## The shear modulus and bulk modulus of crystals of two elements

The following table gives shear modulus and bulk modulus for 11 crystals of two elements. The values were obtained with SevenNet-l3i5, as implemented in SevenNet. The mean atomic mass is not a calculated result. It follows directly from the formula.

| crystal | structure | shear modulus (GPa) | bulk modulus (GPa) | mean atomic mass (u) |
|---|---|---|---|---|
| AuPt | P4/mmm | 40 | 193.8 | 196.0 |
| Re2W3 | R-3m | 89 | 339.0 | 184.8 |
| PtSi | rock salt | 18 | 178.8 | 111.6 |
| TaC | zinc blende | 52 | 223.2 | 96.5 |
| NiPd | Pmmn | 66 | 183.4 | 82.6 |
| Co5Ir | Amm2 | 84 | 197.0 | 81.1 |
| Co5Pd3 | Pm | 53 | 195.8 | 76.7 |
| MnCu3 | Cu3Au type | 40 | 130.0 | 61.4 |
| SiGe | wurtzite | 39 | 72.0 | 50.4 |
| Nb2S5 | C2/m | 8 | 20.9 | 49.4 |
| FeSi | CsCl type | 50 | 227.8 | 42.0 |

There is a trend here. As the bulk modulus goes up, the shear modulus tends to go up too. Expect some exceptions. The trend does not hold for every pair. Compare FeSi with NiPd. The bulk modulus of FeSi is 227.8 GPa, that of NiPd is 183.4 GPa. But the shear modulus of FeSi is lower, at 50 GPa against 66 GPa.

Compare AuPt and Co5Ir. Their bulk modulus is nearly the same: 193.8 GPa and 197.0 GPa. Their shear modulus is clearly not: 40 GPa and 84 GPa. Start with the extremes. Re2W3 has the highest shear modulus in the table, at 89 GPa. Nb2S5 has the lowest, at 8 GPa.